This table contains 9 crystals of space group Pnma with their Poisson's ratio, shear modulus, mean nearest-neighbour distance and Debye temperature, calculated with PBEsol in VASP.

| crystal | Poisson's ratio | shear modulus (GPa) | mean nearest-neighbour distance (Å) | elastic Debye temperature (K) |
|---|---|---|---|---|
| CaH2 | 0.22 | 35.0 | 2.27 | 605.8 |
| MgH2 | 0.28 | 33.3 | 1.99 | 711.0 |
| LiClO3 | 0.27 | 10.2 | 1.61 | 292.5 |
| SrH2 | 0.24 | 26.1 | 2.45 | 372.5 |
| BaH2 | 0.28 | 16.8 | 2.64 | 249.1 |
| CsBaBr3 | 0.31 | 6.2 | 3.25 | 118.3 |
| CoAs | 0.29 | 89.3 | 2.28 | 455.7 |
| TlAgSe | 0.38 | 14.1 | 2.81 | 145.0 |
| MgGeO3 | 0.25 | 114.8 | 1.93 | 740.8 |

Debye temperature and shear modulus tend to rise together across the table. MgH2 departs from the tendency relative to CoAs: Debye temperature 711.0 K against 455.7 K, shear modulus 33.3 GPa against 89.3 GPa. Its shear modulus is thus lower although its Debye temperature is higher. Shear modulus neither rises nor falls consistently down the group in the series MgH2 33.3 GPa, CaH2 35.0 GPa, SrH2 26.1 GPa, BaH2 16.8 GPa.